Using G0W0@PBE in VASP, I worked out the band gaps for 11 crystals that contain oxygen, and these calculated values make up the table below. Before these calculations, the structures were relaxed using a different method, r2SCAN. The mean atomic mass is fixed by the formula, so it is not one of the calculated results.

| crystal | band gap (eV) | mean atomic mass (u) |
|---|---|---|
| KPO3 (R3m) | 6.356 | 23.6 |
| BiSbO3 (R-3) | 2.859 | 75.7 |
| Ta2SbAsO8 (P1) | 3.778 | 57.2 |
| NaHfNbPbO6 (F-43m) | 3.491 | 59.8 |
| CaZrO3 (cubic perovskite) | 4.965 | 35.9 |
| Si3SnO8 (C2/m) | 5.838 | 27.6 |
| ScGaO3 (P6_3/mmc) | 4.693 | 32.5 |
| HfSiGePbO8 (P-1) | 2.393 | 51.2 |
| Si2GeO6 (C2) | 7.941 | 25.0 |
| Si2SnO6 (C2) | 6.176 | 30.1 |
| GaAu2BiO4 (P-3m1) | 1.125 | 92.1 |

On the whole, crystals with a larger band gap have a lower mean atomic mass, although the pattern is not perfect. NaHfNbPbO6 goes against this. Its band gap is larger than that of HfSiGePbO8 (3.491 eV against 2.393 eV), yet its mean atomic mass is higher (59.8 u against 51.2 u). Looking at the band gap, the two ends of the range are Si2GeO6 at 7.941 eV and GaAu2BiO4 at 1.125 eV.